**Net spin moment per atom, volume per atom and formation energy, calculated for crystals that contain indium**

Calculated values of net spin moment per atom, volume per atom and formation energy are given for 10 crystals that contain indium. The calculations used PBE+U in VASP 6.6.1. Mean atomic masses are taken from the formulae, not from the calculations.

| crystal | structure | mean atomic mass (u) | net moment per atom (μB) | volume per atom (Å³) | formation energy (eV/atom) |
|---|---|---|---|---|---|
| Eu3In3Bi4 | I-43d | 164 | 2.170 | 34.1 | -0.42 |
| Gd5In2Bi6 | P2/m | 175 | 2.254 | 30.8 | -0.56 |
| Eu4In2C | I4_1/amd | 121 | 4.090 | 30.2 | -0.09 |
| K2MnInF6 | Fm-3m | 36 | 0.443 | 17.2 | -2.81 |
| InFeF5 | Cmcm | 38 | 0.000 | 15.7 | -2.67 |
| CsV2InO7 | P2/c | 42 | 0.000 | 15.1 | -2.27 |
| V4In2O9 | C2/m | 38 | 0.267 | 13.8 | -2.16 |
| Ca2In2NiO6 | I4/mmm | 42 | 0.141 | 13.5 | -2.10 |
| MnCrIn2O6 | P2_1/c | 43 | 0.700 | 11.4 | -2.04 |
| Cr2InFe3O9 | P6_3/mcm | 35 | 0.067 | 11.3 | -1.92 |

Where the formation energy is higher, the net spin moment per atom is mostly larger too. For Cr2InFe3O9 and K2MnInF6 the order is different: Cr2InFe3O9 has the higher formation energy (-1.92 eV/atom versus -2.81 eV/atom), while its net spin moment per atom (0.067 μB) is smaller than that of K2MnInF6 (0.443 μB). The highest formation energy belongs to Eu4In2C and the lowest formation energy to K2MnInF6.